**Table of density and volume per atom for crystals that contain oxygen**

Below you'll find 12 crystals that contain oxygen with their density and volume per atom. These are calculated values. The method was CHGNet 0.3.0+D3(BJ), run in the chgnet package. The mean atomic mass is not a result of the calculations. It follows from the formula.

```
crystal            mean atomic mass (u)  density (g/cm³)  volume per atom (Å³)
Bi2S2O (P4/nmm)                     100              7.9                 20.93
MgSn5O6 (P4mm)                       59              5.9                 16.66
TaBiO4 (I4_1/amd)                    76              8.0                 15.78
Ta2O5 (Cmmm)                         63              7.5                 13.99
V2O5 (Cmcm)                          26              3.1                 13.90
SrHfO3 (P4/mbm)                      63              7.6                 13.69
CeO2 (fluorite)                      57              7.1                 13.38
AlPO4 (P3_121)                       20              2.6                 12.81
Ca2ScVO6 (I4/m)                      27              3.9                 11.57
ZrHfSi2O8 (Pm)                       38              5.8                 10.83
SiGeO4 (Cmmm)                        27              5.2                  8.70
Si3GeO8 (Pmmm)                       24              4.8                  8.29
```

Bi2S2O has the largest volume per atom in the table, at 20.93 Å³. Si3GeO8 has the smallest, at 8.29 Å³. Crystals with a larger volume per atom mostly have a higher mean atomic mass as well. It is a tendency, not a strict rule.

V2O5 is one case that doesn't fit. Its volume per atom of 13.90 Å³ is larger than the 10.83 Å³ of ZrHfSi2O8. Its mean atomic mass of 26 u is lower than the 38 u of ZrHfSi2O8. The mean volume per atom is 9.27 Å³ for the 3 crystals that contain silicon. It is 14.75 Å³ for all others.